Here we compare 15 crystals that contain cobalt by their formation energy, maximum atomic spin moment and degree of spin polarisation near the Fermi level. All values come from calculations with PBEsol in Quantum ESPRESSO.

| crystal | formation energy (eV/atom) | max. spin moment of an atom (μB) | degree of spin polarisation (%) |
|---|---|---|---|
| LiAlCo2O4 (C2/m) | −1.62 | 2.453 | 100.0 |
| Al2CoNi (Heusler) | −0.59 | 0.244 | 10.2 |
| Fe2CoPt5 (P4/mmm) | −0.18 | 3.164 | 23.0 |
| Al3Co2Ni2 (R-3m) | −0.09 | 1.357 | 46.8 |
| Fe2Co3Pd3 (P4mm) | −0.02 | 2.974 | 60.2 |
| Fe2Co3Pt (Cmmm) | 0.00 | 2.764 | 66.3 |
| Co2PtRh (R-3m) | 0.04 | 1.955 | 48.6 |
| CoIr (C2/m) | 0.04 | 1.156 | 11.6 |
| Co6NiRh (Pm) | 0.05 | 1.810 | 62.2 |
| Mn2CoSb (F-43m) | 0.06 | 2.940 | 95.4 |
| CoRh (C2/m) | 0.08 | 1.708 | 2.4 |
| Co2NiCu (Imm2) | 0.10 | 1.734 | 71.0 |
| Co3Pd2 (R-3m) | 0.10 | 1.960 | 67.2 |
| CoCu3 (C2/m) | 0.13 | 1.494 | 58.4 |
| CoCu5 (R-3m) | 0.60 | 1.493 | 66.2 |

- Of all entries, CoCu5 has the highest formation energy, at 0.60 eV/atom, and LiAlCo2O4 the lowest formation energy, at −1.62 eV/atom.
- The formation energy does not follow the degree of spin polarisation near the Fermi level in any clear way here.
- The 3 crystals that contain aluminium have a mean formation energy of −0.77 eV/atom, the others a mean of 0.08 eV/atom.